# Table of density and volume per atom for crystals of two elements

Using the unnamed code with PBE, we calculated the density and volume per atom of 12 crystals of two elements. The table summarises these values. The mean atomic mass is simply worked out from the formula, so it is not a result of the calculations.

```
crystal	structure	mean atomic mass (u)	density (g/cm³)	volume per atom (Å³)
LiH5	P-6m2	2.00	0.66	4.99
MgO	P4_132	20.15	1.71	19.60
In3P2	R-3m	81.28	5.85	23.08
Na2Sc	P6/mmm	30.31	1.65	30.47
GeN	WC type	43.32	5.04	14.27
Be3Te4	R3m	76.78	3.66	34.85
ZrC3	P6/mmm	31.81	3.44	15.37
Ge4N	P4mm	60.91	5.65	17.90
MoS2	Cmcm	53.36	4.91	18.04
Bi4Te3	R-3m	174.10	8.02	36.03
SrW2	cubic Laves	151.77	11.68	21.57
ZrB2	R-3m	37.61	5.10	12.25
```

- The highest density in the table belongs to SrW2 (11.68 g/cm³). The lowest density belongs to LiH5 (0.66 g/cm³).
- Crystals with a higher density mostly have a higher mean atomic mass as well, although this is a tendency rather than a strict rule.
- An exception appears with ZrB2 and Be3Te4. The mean atomic mass of ZrB2 is lower (37.61 u, against 76.78 u for Be3Te4), even though ZrB2 has the higher density (5.10 g/cm³, against 3.66 g/cm³).
- Why is Be3Te4 less dense than ZrB2 when its atoms are heavier? Density is the mean atomic mass over the volume per atom, and the volume per atom of Be3Te4 is 34.85 Å³, against 12.25 Å³ for ZrB2. The larger volume fully accounts for the lower density.